## Point defects in crystals that contain oxygen: maximum atomic spin moment and maximum gap near the Fermi level

We compute the maximum atomic spin moment and maximum gap near the Fermi level of 9 point defects in crystals that contain oxygen with TASK, using VASP, and collect the results in the table. The crystal structures stem from an earlier r2SCAN relaxation.

| crystal | crystal structure | defect | max. spin moment of an atom (μB) | max. gap near the Fermi level (eV) |
|---|---|---|---|---|
| LiTaO3 | R3c | Zn-doped, cell of 40 atoms | 0.7 | 3.2 |
| YTaO4 | C2/c | Sr-doped, cell of 24 atoms | 0.1 | 5.3 |
| WO3 | P6/mmm | 16.7% Pt | 0.6 | 1.0 |
| NiMoO4 | P2/c | Al-doped, cell of 24 atoms | 1.6 | 0.9 |
| ZrO2 | Pca2_1 | 12.5% Ca | 0.5 | 4.3 |
| Sr2In2O5 | Ima2 | P-doped, cell of 36 atoms | 0.4 | 1.8 |
| KReO4 | I4_1/a | Sr-doped, cell of 24 atoms | 0.3 | 4.3 |
| MgO2 | Pa-3 | Na-doped, cell of 48 atoms | 0.1 | 5.0 |
| Sc2O3 | C2/m | Cd-doped, cell of 45 atoms | 0.2 | 4.6 |

- The table places Sr-doped YTaO4 at the top in maximum gap near the Fermi level, with 5.3 eV, and Al-doped NiMoO4 at the bottom, with 0.9 eV.
- Where the maximum atomic spin moment is larger, the maximum gap near the Fermi level is usually smaller.
- Zn-doped LiTaO3 and WO3 with 16.7% Pt run against this tendency: Zn-doped LiTaO3 has the larger maximum atomic spin moment of the two (0.7 μB against 0.6 μB), yet its maximum gap near the Fermi level, 3.2 eV, is larger than that of WO3 with 16.7% Pt, 1.0 eV.